For 9 point defects in crystals that contain germanium, distance to the site's neighbours and substitution energy were calculated with MACE-MPA-0 in MACE and are tabulated below.

| crystal | crystal structure | defect | mean distance to neighbours (Å) | substitution energy (eV) |
|---|---|---|---|---|
| Si7Ge5N16 | P1 | Al-doped, cell of 28 atoms | 1.8671 | -1.959 |
| Si3GeSn2N8 | Pm | Al-doped, cell of 28 atoms | 1.8807 | 0.358 |
| Zr3GeO8 | Cmmm | Sb-doped, cell of 48 atoms | 2.0354 | 5.278 |
| SiGe5N8 | R-3m | O-doped, cell of 28 atoms | 2.0442 | -1.693 |
| ZnGeP2 | I-42d | Cu-doped, cell of 40 atoms | 2.2831 | 0.378 |
| Cu2GeSe3 | Imm2 | As-doped, cell of 30 atoms | 2.3793 | 0.772 |
| Si3Ge5 | P-43m | Al-doped, cell of 32 atoms | 2.4799 | 0.160 |
| Ni4Si3Ge | Pm | As-doped, cell of 32 atoms | 2.5152 | 0.494 |
| Ru2SiGe | P2_1 | Rh-doped, cell of 32 atoms | 2.7577 | -0.461 |

Across these crystals, the distance to the site's neighbours says little about the substitution energy. Sb-doped Zr3GeO8 shows the highest substitution energy here (5.278 eV), while Al-doped Si7Ge5N16 shows the lowest (-1.959 eV). Neutral defects only. Atoms are exchanged with the pure elements.